The following table gives the mean nearest-neighbour distance and work function for 12 films with (0001) faces. Every entry is the result of a PBE calculation performed with Quantum ESPRESSO 7.5.

\begin{tabular}{lrrrr}
\hline
crystal & crystal structure & film & mean nearest-neighbour distance (Å) & work function (eV) \\
\hline
CoCu2(0001) & – & 13 Å, Cu at the surface & 2.5201 & 4.9 \\
Fe3Co2(0001) & – & 8 Å, Co at the surface & 2.3651 & 4.3 \\
KLi2Bi(0001) & – & 8 Å, K at the surface & 2.9862 & 1.8 \\
Ru(0001) & hcp & 8.5 Å & 2.5936 & 5.0 \\
Pb(0001) & – & 15 Å, Pb at the surface & 3.4797 & 3.8 \\
Al3Ni2(0001) & P-3m1 & 4.9 Å & 2.4379 & 4.3 \\
ScHf3(0001) & – & 10 Å, Hf at the surface & 2.9950 & 4.2 \\
Ge4F(0001) & – & 13 Å, H-capped, F at the surface & 2.1909 & 7.1 \\
GaP(0001) & – & 13 Å, Ga at the surface & 2.3386 & 4.4 \\
TaSi2(0001) & – & 9 Å, Ta at the surface & 2.5981 & 4.2 \\
Li(0001) & hcp & 5.1 Å & 2.9182 & 3.4 \\
La(0001) & – & 9 Å, La at the surface & 3.7088 & 3.1 \\
\hline
\end{tabular}

A larger work function goes, in most cases, with a smaller mean nearest-neighbour distance. A counterexample: Ru(0001) (work function 5.0 eV, mean nearest-neighbour distance 2.5936 Å) and Fe3Co2(0001) (work function 4.3 eV, mean nearest-neighbour distance 2.3651 Å). The work function of Ru(0001) is larger, yet its mean nearest-neighbour distance is larger. No crystal in the table exceeds Ge4F(0001) in work function (7.1 eV), and none falls below KLi2Bi(0001) (1.8 eV).